The table below lists the band gap and lattice parameter c of 8 crystals of space group P31m, all calculated with PBE+D4 in CP2K.

| crystal | band gap (eV) | c (Å) |
|---|---|---|
| Li3Al2GaO6 | 1.39 | 5.0256 |
| Li3AlGa2O6 | 1.04 | 5.0788 |
| AlGa2In3N6 | 0.53 | 5.5195 |
| AlGa2In3P6 | 0.95 | 6.6172 |
| AlGa2In3As6 | 0.00 | 6.8834 |
| Li4Se6CO | 0.00 | 7.0652 |
| AlGa3In2Sb6 | 0.00 | 7.3182 |
| AlGa2In3Sb6 | 0.00 | 7.4069 |

Here the band gap and the lattice parameter c tend to move in opposite directions. Not every pair follows this. Although AlGa2In3P6 has a larger band gap than AlGa2In3N6 (0.95 eV against 0.53 eV), its lattice parameter c is larger (6.6172 Å against 5.5195 Å). Of the crystals in the table, 5 contain indium. Their mean band gap is 0.30 eV, compared with 0.81 eV for all the others.